Below are the mean nearest-neighbour distance, work function and surface energy of 19 films with (11-20) faces, as calculated using PBE in the unnamed plane-wave code.

```
crystal            crystal structure    film  mean nearest-neighbour distance (Å)  work function (eV)  surface energy (J/m²)
Li5Al4(11-20)                  P-3m1   4.5 Å                               2.6647                3.00                  0.710
ZrHf3CN3(11-20)                  R3m   8.1 Å                               2.1859                3.22                  2.875
Ba2AuPtAs2(11-20)              P-6m2   4.5 Å                               2.6993                3.27                  0.562
HfTiCN(11-20)                    R3m   6.3 Å                               2.0387                3.39                  2.990
LiSiGe(11-20)                    R3m   7.7 Å                               2.4693                3.43                  0.658
SrAl2GaSi(11-20)               P-3m1   8.4 Å                               2.6636                3.69                  0.752
ZrTaN2(11-20)                  P-6m2   4.6 Å                               2.0455                3.78                  2.289
TaMoCN(11-20)                   P3m1   5.9 Å                               2.0733                3.84                  2.398
TiTaC2(11-20)                   R-3m   7.8 Å                               2.1266                3.94                  3.485
NbN(11-20)                   WC type  13.3 Å                               2.1843                4.05                  2.846
TaVC2(11-20)                    R-3m   9.2 Å                               2.0847                4.12                  3.124
WMoN2(11-20)                    P3m1   7.3 Å                               1.9907                4.17                  1.248
CuAuSn2(11-20)                 P-6m2  10.8 Å                               2.6494                4.28                  0.669
SiGe2Pb(11-20)                   R3m  12.7 Å                               2.5152                4.51                  0.541
Ni2Pd(11-20)                   P-3m1   4.0 Å                               2.4152                4.60                  1.805
MoP(11-20)                   WC type   4.9 Å                               2.4099                4.75                  2.201
FeNi4Pt2(11-20)                 R-3m   4.0 Å                               2.4294                4.76                  1.962
CoNiSi3Ge(11-20)                 R3m   7.7 Å                               2.3413                4.87                  1.276
CuPt(11-20)                     R-3m   5.5 Å                               2.5939                5.08                  1.867
```

A larger mean nearest-neighbour distance tends to go with a lower surface energy, although not in every case. Compare ZrHf3CN3(11-20) with WMoN2(11-20): mean nearest-neighbour distance 2.1859 Å against 1.9907 Å, surface energy 2.875 J/m² against 1.248 J/m². Here the larger mean nearest-neighbour distance comes with a higher surface energy, contrary to the tendency. Ba2AuPtAs2(11-20) shows the largest mean nearest-neighbour distance in the table, at 2.6993 Å, whilst WMoN2(11-20) shows the smallest, at 1.9907 Å.